The following values are calculated, not measured: lattice parameter c, volume per atom and density for 10 crystals of space group R3 that contain oxygen, obtained with PBE+D3 in SIESTA 5.4.2. Note that the mean atomic mass column comes from the chemical formula, not from the calculations.

| crystal | c (Å) | mean atomic mass (u) | volume per atom (Å³) | density (g/cm³) |
|---|---|---|---|---|
| ZnCdP2O6 | 16.8150 | 33.57 | 14.3 | 3.90 |
| MgZnSi2O6 | 13.7632 | 24.18 | 9.1 | 4.40 |
| MgZnSiGeO6 | 13.7835 | 28.64 | 9.6 | 4.93 |
| AlGaIn2O6 | 13.6609 | 42.23 | 11.0 | 6.39 |
| Lu2AlGaO6 | 13.3082 | 54.26 | 10.9 | 8.26 |
| MgZnSn2O6 | 14.2038 | 42.31 | 11.9 | 5.93 |
| CdPO3 | 18.1283 | 38.28 | 15.9 | 3.99 |
| MgZnGe2O6 | 13.9095 | 33.09 | 10.2 | 5.37 |
| ZnPO3 | 16.9386 | 28.87 | 13.7 | 3.49 |
| Al2GaInO6 | 13.3727 | 33.45 | 10.0 | 5.58 |

The largest lattice parameter c in the table belongs to CdPO3 (18.1283 Å), and the smallest to Lu2AlGaO6 (13.3082 Å). The density and the lattice parameter c broadly move in opposite directions. Crystals with a higher density mostly have a smaller lattice parameter c.

One departure from the trend: MgZnSn2O6 has a higher density than MgZnSi2O6 (5.93 g/cm³ versus 4.40 g/cm³), while its lattice parameter c is larger (14.2038 Å versus 13.7632 Å). The 3 crystals that contain phosphorus have a mean lattice parameter c of 17.2940 Å, against 13.7145 Å for the others. The lattice parameter c rises at every step of the series MgZnSi2O6 13.7632 Å, MgZnGe2O6 13.9095 Å, MgZnSn2O6 14.2038 Å, in which one element descends its group.